### Effective hole mass, effective electron mass and band gap of crystals of two elements

The following table gives calculated values of effective hole mass, effective electron mass and band gap for 13 crystals of two elements. All values were obtained with PBEsol in VASP 6.6.1.

| crystal | structure | hole mass (mₑ) | electron mass (mₑ) | band gap (eV) |
|---|---|---|---|---|
| Si11Ge3 | Imm2 | 0.195 | 0.3 | 0.4 |
| Si5Ge | Pm | 0.200 | 0.3 | 0.4 |
| ZnSe | wurtzite | 0.257 | 0.1 | 1.3 |
| Ga3Ru | P4_2/mnm | 0.265 | 0.6 | 0.3 |
| Si9C | I-4 | 0.351 | 0.3 | 0.6 |
| PbTe | zinc blende | 0.419 | 0.5 | 0.4 |
| CaS | P6_3/mmc | 0.490 | 0.5 | 2.6 |
| Cs3Sb | Fm-3m | 0.645 | 0.2 | 0.8 |
| LiS | P6_3/mmc | 0.786 | 0.5 | 1.0 |
| Sn3O4 | P4_2/mbc | 1.021 | 0.3 | 1.3 |
| NaH | rock salt | 1.409 | 0.5 | 3.6 |
| Ta2O5 | Cm | 2.278 | 2.4 | 3.1 |
| Li2Se | Pn-3m | 2.755 | 0.4 | 2.5 |

The effective hole mass and the band gap rise together in most cases, though not in every pair of crystals. One departure concerns PbTe and ZnSe. With an effective hole mass of 0.419 mₑ, PbTe exceeds ZnSe (0.257 mₑ), while its band gap, at 0.4 eV, is smaller than that of ZnSe, at 1.3 eV. The 3 crystals that contain silicon have a mean effective hole mass of 0.249 mₑ, compared with 1.032 mₑ for the remainder. The effective hole mass is largest for Li2Se, at 2.755 mₑ, and smallest for Si11Ge3, at 0.195 mₑ. It is generally found that PBEsol yields band gaps smaller than those measured.